# Calculated density of states near the Fermi level, change in volume per atom and distance to the site's neighbours for point defects in crystals that contain nickel

The density of states near the Fermi level, change in volume per atom and distance to the site's neighbours of 12 point defects in crystals that contain nickel were computed at the LAK level with VASP. The table below collects the results.

| crystal | crystal structure | defect | DOS within 0.4 eV of the Fermi level (states/eV per atom) | change in volume (%) | mean distance to neighbours (Å) |
|---|---|---|---|---|---|
| Co3NiSi8 | Pm-3m | 12.5% As | 0.24 | 2.69 | 2.360 |
| Ni3Sn2Sb2 | C2/m | 25% Si, −1% biaxial strain in the (001) plane | 0.36 | -2.86 | 2.466 |
| CoNi3Si8 | Pmmm | Zn-doped, cell of 24 atoms | 0.28 | 3.86 | 2.469 |
| NiSi2 | I4/mmm | 25% Au, −0.75% biaxial strain in the (001) plane | 0.31 | 8.60 | 2.544 |
| FeNiAs4 | R-3m | Ru-doped, cell of 24 atoms | 0.51 | 1.48 | 2.577 |
| Al6NiRu | P-6m2 | Mn-doped, cell of 32 atoms | 0.28 | -0.87 | 2.592 |
| Ta2Ni | I4/mcm | 25% Co | 0.82 | -0.13 | 2.607 |
| NiPdSiGe | Pmm2 | 25% Cu | 0.35 | 1.25 | 2.695 |
| TiAl3NiPt | Amm2 | 25% Mg | 0.48 | 0.26 | 2.759 |
| FeNiPdPt | Pmmm | 25% Ge | 0.68 | 1.85 | 2.766 |
| AlNiCuAg | F-43m | Pb-doped, cell of 32 atoms | 0.41 | 3.28 | 2.782 |
| Ni3W2Si | P6_3/mmc | 25% Nb | 0.95 | 2.37 | 2.827 |

The highest density of states near the Fermi level was found for Ni3W2Si with 25% Nb, at 0.95 states/eV per atom. The lowest density of states near the Fermi level belonged to Co3NiSi8 with 12.5% As, at 0.24 states/eV per atom. A larger distance to the site's neighbours generally went together with a higher density of states near the Fermi level. Pb-doped AlNiCuAg was an exception when compared with Ta2Ni with 25% Co. Its distance to the site's neighbours was larger, 2.782 Å against 2.607 Å, and yet its density of states near the Fermi level was lower, 0.41 states/eV per atom against 0.82 states/eV per atom. A similar distance to the site's neighbours did not mean a similar density of states near the Fermi level: Mn-doped Al6NiRu and Ta2Ni with 25% Co had 2.592 Å and 2.607 Å, yet 0.28 states/eV per atom and 0.82 states/eV per atom.